**Computed change in volume per atom and distance to the site's neighbours in niobium-doped crystals**

Here I collect 9 niobium-doped crystals together with their change in volume per atom and distance to the site's neighbours. All values come from my own r2SCAN calculations in VASP.

| crystal | crystal structure | defect | change in volume (%) | mean distance to neighbours (Å) |
|---|---|---|---|---|
| LiPF6 | R-3 | Nb-doped, cell of 32 atoms | 7.4 | 1.8971 |
| WMoO6 | P4/nmm | Nb-doped, cell of 32 atoms | 1.1 | 1.9225 |
| ReWO6 | Fm-3m | Nb-doped, cell of 32 atoms | 0.9 | 1.9532 |
| TiMo7 | Cmmm | Nb-doped, cell of 32 atoms | 0.4 | 2.7404 |
| TiS2 | I4_1/amd | Nb-doped, cell of 24 atoms | 0.4 | 2.4564 |
| ScIr2 | cubic Laves | Nb-doped, cell of 24 atoms | -0.5 | 3.0570 |
| Hf2Ge | I4/mcm | Nb-doped, cell of 24 atoms | -0.8 | 3.1752 |
| ZrAl3 | Cu3Au type | Nb-doped, cell of 32 atoms | -1.1 | 2.8530 |
| ZrSi2 | Cmcm | Nb-doped, cell of 30 atoms | -1.2 | 2.7693 |

On the whole, crystals with a larger change in volume per atom have a smaller distance to the site's neighbours, though the rule is not strict. Not every pair fits. For Nb-doped ScIr2 and Nb-doped ZrSi2 the change in volume per atom is -0.5 % and -1.2 %, the distance to the site's neighbours 3.0570 Å and 2.7693 Å, so Nb-doped ScIr2 has the larger distance to the site's neighbours in spite of its larger change in volume per atom. If we sort the table by distance to the site's neighbours, Nb-doped LiPF6 comes at one end with 1.8971 Å and Nb-doped Hf2Ge at the other with 3.1752 Å.